### Table of minimum optical phonon frequency and mean nearest-neighbour distance for crystals that contain iron

Listed here are 11 crystals that contain iron, each with its minimum optical phonon frequency and mean nearest-neighbour distance as calculated in MACE 0.3.16 at the MACE-MPA-0 level.

```json
[
  {"crystal": "GaFe3 (Fm-3m)", "min. optical phonon at Γ (cm⁻¹)": 195, "mean nearest-neighbour distance (Å)": 2.519},
  {"crystal": "MnFe2NiB4 (Pm)", "min. optical phonon at Γ (cm⁻¹)": 144, "mean nearest-neighbour distance (Å)": 1.948},
  {"crystal": "MnFe4Co3 (P4/mmm)", "min. optical phonon at Γ (cm⁻¹)": 110, "mean nearest-neighbour distance (Å)": 2.467},
  {"crystal": "TiMnFe4 (P-6m2)", "min. optical phonon at Γ (cm⁻¹)": 109, "mean nearest-neighbour distance (Å)": 2.452},
  {"crystal": "FeCo6Pt (P4/mmm)", "min. optical phonon at Γ (cm⁻¹)": 108, "mean nearest-neighbour distance (Å)": 2.525},
  {"crystal": "MnFeNi3Pd3 (Amm2)", "min. optical phonon at Γ (cm⁻¹)": 98, "mean nearest-neighbour distance (Å)": 2.594},
  {"crystal": "Ti2MnAl2FePd2 (P-4m2)", "min. optical phonon at Γ (cm⁻¹)": 92, "mean nearest-neighbour distance (Å)": 2.607},
  {"crystal": "Fe2CoNi2Pt3 (Pmmm)", "min. optical phonon at Γ (cm⁻¹)": 88, "mean nearest-neighbour distance (Å)": 2.609},
  {"crystal": "Mn3Fe3Sn2 (P-6m2)", "min. optical phonon at Γ (cm⁻¹)": 83, "mean nearest-neighbour distance (Å)": 2.544},
  {"crystal": "BaFe2BiP (I4mm)", "min. optical phonon at Γ (cm⁻¹)": 79, "mean nearest-neighbour distance (Å)": 2.507},
  {"crystal": "Fe6Pd5Pt (P4/mmm)", "min. optical phonon at Γ (cm⁻¹)": 42, "mean nearest-neighbour distance (Å)": 2.694}
]
```

GaFe3 shows the highest minimum optical phonon frequency in this set, 195 cm⁻¹, and Fe6Pd5Pt the lowest, 42 cm⁻¹. There is a general tendency for the mean nearest-neighbour distance to be smaller in crystals whose minimum optical phonon frequency is higher, with some exceptions. One exception to this is MnFeNi3Pd3, which has a higher minimum optical phonon frequency than BaFe2BiP (98 cm⁻¹ against 79 cm⁻¹), yet its mean nearest-neighbour distance of 2.594 Å is larger than the 2.507 Å of BaFe2BiP. A further exception is found in GaFe3 and TiMnFe4, where GaFe3 has the higher minimum optical phonon frequency of the two (195 cm⁻¹ versus 109 cm⁻¹) while its mean nearest-neighbour distance (2.519 Å) is larger than that of TiMnFe4 (2.452 Å).